**Crystals of space group Imm2: volume per atom, formation energy and effective hole mass**

The table lists the calculated volume per atom, formation energy and effective hole mass of 9 crystals of space group Imm2, obtained with PBEsol in VASP.

```
crystal	volume per atom (Å³)	formation energy (eV/atom)	hole mass (mₑ)
CsRbB2C14	14.2	-0.124	0.10
GaIn2P3	23.5	-0.258	0.15
Ga2In3P5	23.1	-0.267	0.15
Ga5SbAs2P2	22.7	-0.276	0.10
Al3SbAsP	24.0	-0.326	0.24
Al2GaAsP2	21.2	-0.469	0.26
MgPb2TeSe2	27.7	-0.641	0.18
Mg2Hg3S5	24.2	-0.663	0.27
Si2SnPbO8	10.5	-1.914	1.48
```

In most cases the effective hole mass is smaller where the formation energy is higher. Although the formation energy of GaIn2P3 is higher than that of Ga5SbAs2P2 (−0.258 eV/atom against −0.276 eV/atom), its effective hole mass is larger (0.15 mₑ against 0.10 mₑ).

The highest formation energy, −0.124 eV/atom, belongs to CsRbB2C14, the lowest, −1.914 eV/atom, to Si2SnPbO8. The 5 crystals that contain phosphorus have a mean formation energy of −0.319 eV/atom, the others one of −0.836 eV/atom.